Computed effective electron masses, crystals that contain oxygen

This table holds the effective electron masses of 12 crystals that contain oxygen, calculated with r2SCAN in VASP 6.6.1. The geometries come from an earlier relaxation with PBEsol. The mean atomic mass column comes straight from the formula, not from the calculations.

\begin{tabular}{lrrr}
\hline
crystal & structure & electron mass (mₑ) & mean atomic mass (u) \\
\hline
TaIrO4 & P2\_1/c & 0.868 & 73 \\
HfTi2Pb3O9 & P4/mmm & 0.767 & 69 \\
BaSn2PbO6 & P4/mmm & 0.246 & 68 \\
BaSnO3 & Imma & 0.229 & 61 \\
LiBiO3 & R-3c & 0.578 & 53 \\
CaPbSb4O12 & P-31m & 0.410 & 51 \\
BaSrTi2O6 & P4/mmm & 0.605 & 42 \\
Mg4Ta2O9 & P-3c1 & 1.247 & 40 \\
ZrGeO4 & R-3m & 0.490 & 38 \\
VZn2AsO7 & C2/m & 2.774 & 34 \\
MgTiO3 & cubic perovskite & 0.516 & 24 \\
Si3GeO8 & P2/m & 0.467 & 24 \\
\hline
\end{tabular}

In this set, knowing the mean atomic mass of a crystal tells me little about its effective electron mass. The effective electron mass ranges from 0.229 mₑ for BaSnO3 to 2.774 mₑ for VZn2AsO7.